The table lists change in volume per atom and distance to the site's neighbours for 11 point defects in crystals that contain bismuth, all calculated with PET-MAD-S 1.6 in UPET.

| crystal | crystal structure | defect | change in volume (%) | mean distance to neighbours (Å) |
|---|---|---|---|---|
| BaBiO3 | C2/m | 25% As | -6.32 | 1.8749 |
| GaBi | zinc blende | 25% Se | -1.76 | 2.6816 |
| ThBi | Imma | Ge-doped, cell of 32 atoms | -1.02 | 3.4406 |
| Au2Bi | cubic Laves | Sn-doped, cell of 24 atoms | -0.54 | 3.3486 |
| YNiBi | I-4m2 | Pb-doped, +2% biaxial strain in the (001) plane, cell of 24 atoms | 0.00 | 2.7998 |
| Ga3BiAs2 | Cm | Al-doped, cell of 24 atoms | 0.01 | 2.5886 |
| AlBiO3 | R3c | 7.14% Sb | 0.28 | 2.3639 |
| AgBiSe2 | R-3m | 7.14% Sb | 0.81 | 2.9713 |
| In2Au2BiSb | P-4m2 | 25% Sn | 0.86 | 2.8557 |
| GaInBiAs | Pmm2 | 25% Sn | 1.35 | 2.8046 |
| LuNiBi | half-Heusler | 12.5% Au | 2.80 | 2.8699 |

No clear relation between change in volume per atom and distance to the site's neighbours shows up in this table.